The table below lists the band gap, formation energy and mean nearest-neighbour distance of 13 crystals that contain zinc, calculated with r2SCAN in GPAW.

```
crystal         structure  band gap (eV)  formation energy (eV/atom)  mean nearest-neighbour distance (Å)
Na4MgZnSi2O8           P1           4.14                       -2.47                                1.841
Mg5ZnO6            P4/mmm           3.55                       -2.72                                2.103
ZnCo6P4             P-6m2           0.00                       -0.40                                2.256
Cu2ZnSnS4          Pmn2_1           0.42                       -0.59                                2.319
Zn4SeS3              P3m1           2.24                       -0.96                                2.342
Zn2PCl              P-6m2           0.00                       -0.40                                2.438
Zn3CdTe2S2           P3m1           0.15                       -0.64                                2.470
MgZnS2             P4/mmm           0.18                       -1.18                                2.567
CsZn4P3            P4/mmm           0.39                       -0.42                                2.577
MgZn2         cubic Laves           0.00                       -0.15                                2.721
LiZnPtSn            F-43m           0.00                       -0.52                                2.742
NaZnSb             P4/nmm           0.00                       -0.41                                2.916
KZn2          cubic Laves           0.00                        0.16                                3.087
```

Sorting the table by band gap shows the mean nearest-neighbour distance generally decreasing, with some exceptions. Compare CsZn4P3 with ZnCo6P4: the former has the larger band gap, at 0.39 eV against 0.00 eV, but its mean nearest-neighbour distance of 2.577 Å is larger than the 2.256 Å of ZnCo6P4. The mean nearest-neighbour distance ranges from 1.841 Å for Na4MgZnSi2O8 to 3.087 Å for KZn2.